Point defects in crystals that contain sulfur, calculated defect formation energy and maximum gap near the Fermi level

Below are 6 point defects in crystals that contain sulfur with their defect formation energy and maximum gap near the Fermi level. Each value was computed in SIESTA at the vdW-DF-cx level.

```
crystal     crystal structure                                                                         defect  defect formation energy (eV)  max. gap near the Fermi level (eV)
MgCdS2                   R-3m                                               O interstitial, cell of 29 atoms                        -0.961                                1.58
CdZnS2                   P3m1                              Cd-on-Zn antisite (site 2 of 2), cell of 32 atoms                         0.223                                1.43
ZrHfS4                  P-3m1     O interstitial, +1.5% biaxial strain in the (0001) plane, cell of 25 atoms                        -1.420                                0.71
Cd2HgSeS2                P3m1  Se-on-Hg antisite, +1.6% biaxial strain in the (0001) plane, cell of 24 atoms                         1.812                                0.28
BiSb3Te4S2                 Cm                              Te-on-Sb antisite (site 2 of 3), cell of 30 atoms                         0.902                                0.23
W3MoS8                   Imm2                                      S vacancy (site 4 of 4), cell of 23 atoms                         3.551                                0.22
```

The maximum gap near the Fermi level is largest for the O interstitial in MgCdS2 and smallest for the S vacancy in W3MoS8. The two values are 1.58 eV and 0.22 eV. A higher defect formation energy usually goes with a smaller maximum gap near the Fermi level in this table. The trend fails for the O interstitial in MgCdS2 against the O interstitial in ZrHfS4. Defect formation energy: -0.961 eV and -1.420 eV. Maximum gap near the Fermi level: 1.58 eV and 0.71 eV. The maximum gap near the Fermi level of the O interstitial in MgCdS2 is larger despite the higher defect formation energy. Group 1: the 3 crystals that contain cadmium, mean maximum gap near the Fermi level 1.10 eV. Group 2: all others, mean maximum gap near the Fermi level 0.39 eV.

All defects are taken as neutral. Defect energies refer to exchange of atoms with the pure elements.